Crystals that contain molybdenum: density of states near the Fermi level and Fermi velocity

This table covers density of states near the Fermi level and Fermi velocity for 8 crystals that contain molybdenum. The numbers come from calculations. They were run in FLEUR with LDA. A separate method was used for the structures. They were relaxed with r2SCAN first. The atomic mass column needs no calculation. The formula fixes it.

| crystal | mean atomic mass (u) | DOS within 0.2 eV of the Fermi level (states/eV per atom) | mean Fermi velocity (×10⁵ m/s) |
|---|---|---|---|
| TiMoCN (R3m) | 42.5 | 0.39 | 5.232 |
| MoP (WC type) | 63.5 | 0.41 | 6.002 |
| NbMo3 (Cmmm) | 95.2 | 0.52 | 7.082 |
| ZrMoSiGe (Pmmm) | 72.0 | 0.58 | 5.307 |
| WMo (Imma) | 139.9 | 0.54 | 7.168 |
| CoPtMo2 (P3m1) | 111.5 | 1.05 | 3.246 |
| NbMoCN (P3m1) | 53.7 | 0.39 | 3.300 |
| NiRuWMo (Pmm2) | 109.9 | 0.96 | 3.450 |

The mean atomic mass tends to follow the density of states near the Fermi level. Crystals whose density of states near the Fermi level is higher mostly have a mean atomic mass that is higher. NiRuWMo and WMo break this trend. NiRuWMo has the higher density of states near the Fermi level of the two, 0.96 states/eV per atom against 0.54 states/eV per atom. Yet its mean atomic mass is lower: 109.9 u against 139.9 u.